## Results for crystals of space group P4/mmm that contain nitrogen: lattice parameter a and maximum zone-centre phonon frequency without LO shift

The table below lists the lattice parameter a and maximum zone-centre phonon frequency without LO shift of 6 crystals of space group P4/mmm that contain nitrogen, as calculated with HSE06 in the unnamed code.

| crystal | a (Å) | max. phonon at Γ, no LO shift (cm⁻¹) |
|---|---|---|
| HfTi2NbN4 | 3.076 | 637.51 |
| HfNbMo2N4 | 3.090 | 630.03 |
| HfNbV2N4 | 3.081 | 595.81 |
| ZrNbN2 | 3.159 | 537.03 |
| ZrHf3N4 | 3.202 | 528.58 |
| Ga2PN | 3.345 | 385.36 |

As a rule, though not without exceptions, the crystals with the higher maximum zone-centre phonon frequency without LO shift are those with the smaller lattice parameter a. The tendency is not followed by HfNbMo2N4 and HfNbV2N4. Here HfNbMo2N4 has the higher maximum zone-centre phonon frequency without LO shift, 630.03 cm⁻¹ compared with 595.81 cm⁻¹, while its lattice parameter a of 3.090 Å is larger than the value of 3.081 Å for HfNbV2N4. The highest maximum zone-centre phonon frequency without LO shift in the table belongs to HfTi2NbN4 (637.51 cm⁻¹). The lowest belongs to Ga2PN (385.36 cm⁻¹).